# Table of mean nearest-neighbour distance and density for crystals that contain molybdenum

The following table covers 20 crystals that contain molybdenum. The mean nearest-neighbour distance and density given there were calculated in UPET 0.3.1 with PET-OMAD-S. Unlike the other columns, the mean atomic mass is taken from the formula rather than from the calculations.

```
crystal             mean nearest-neighbour distance (Å)  density (g/cm³)  mean atomic mass (u)
W3Mo (P2_1/m)                                    2.7230             17.2                161.87
WMo (C2/m)                                       2.7178             15.0                139.90
W2Mo3 (R-3m)                                     2.6824             13.7                131.11
ZrWMo (Imma)                                     2.8190             11.4                123.67
MoSb (WC type)                                   2.7091              9.5                108.86
TiTaMo (Imma)                                    2.7190             10.9                108.26
Pd2Mo (I4/mmm)                                   2.6982             11.5                102.93
TaMoSi (P-62m)                                   2.5467             11.2                101.66
Mo3Sn (Pm-3n)                                    2.6053             10.4                101.64
RuMo (R-3m)                                      2.7207             11.4                 98.51
CrWMoTeSe12 (P4)                                 2.3288              4.9                 87.94
Mo5As4 (I4/m)                                    2.5129              8.7                 86.60
WMoN2 (P6_3/mmc)                                 2.1614             12.9                 76.95
Mo5SiB2 (I4/mcm)                                 2.2929              8.9                 66.18
Ta2Nb2VMoN6 (P-6)                                2.0522             10.0                 64.89
TiMoN (Imma)                                     2.0243              7.4                 52.61
HfMoO5 (Pmn2_1)                                  1.8803              6.0                 50.63
TiMoH (Cm)                                       1.8501              7.3                 48.27
Ti2AlMoC2 (P6_3mc)                               2.2048              5.5                 40.45
Ti4MoN5 (C2/m)                                   2.0763              6.3                 35.75
```

The mean nearest-neighbour distance is largest for ZrWMo and smallest for TiMoH, at 2.8190 Å and 1.8501 Å. The mean atomic mass and the mean nearest-neighbour distance tend to rise together: crystals with a higher mean atomic mass mostly show a larger mean nearest-neighbour distance. An exception can be seen in W2Mo3, whose mean atomic mass (131.11 u) is higher than that of RuMo (98.51 u), while its mean nearest-neighbour distance (2.6824 Å) is smaller than that of RuMo (2.7207 Å).